## Band gap and effective electron mass for a set of single layers

What follows is a table of 8 single layers with their band gap and effective electron mass, each value calculated with GLLB-SC in GPAW 26.7.0. Before these calculations, the structures were relaxed with r2SCAN.

```
crystal    band gap (eV)  electron mass (mₑ)
GeBiSbSe4          1.199                0.14
SbPO4              7.464                5.35
Mo2SeS3            2.174                0.44
SnBiSbS4           1.330                0.20
CdBr2              5.519                0.44
AlN                6.183                0.51
CdF2               7.301                0.65
CdCl2              6.661                0.55
```

The largest effective electron mass belongs to SbPO4 and the smallest effective electron mass belongs to GeBiSbSe4, with values of 5.35 mₑ and 0.14 mₑ. The effective electron mass follows the band gap fairly well, in the sense that crystals whose band gap is larger mostly have a larger effective electron mass too.